Computed band gaps of selected crystals of three elements

The table lists the band gaps of 7 crystals of three elements, as calculated at the HSE06 level with the unnamed plane-wave code. All structures had been relaxed previously, using PBE. The mean atomic mass is not a result of the calculations but follows directly from the chemical formula.

```
crystal,structure,band gap (eV),mean atomic mass (u)
YAl2N3,Immm,2.464,30.82
SrCo3O4,Pm-3m,0.000,41.05
Mg3Zn2O5,Immm,4.249,28.37
Ti3InO6,R3,0.000,35.44
WMoSe6,P4/mmm,0.000,94.20
Na3VO4,I-42m,5.451,22.99
LuScO3,I4/mcm,4.235,53.58
```

The mean atomic mass and the band gap are found to change in opposite directions in most cases. Not every pair fits. For LuScO3 the mean atomic mass is 53.58 u and the band gap is 4.235 eV. For Ti3InO6 they are 35.44 u and 0.000 eV. The band gap of LuScO3 is larger, although its mean atomic mass is higher.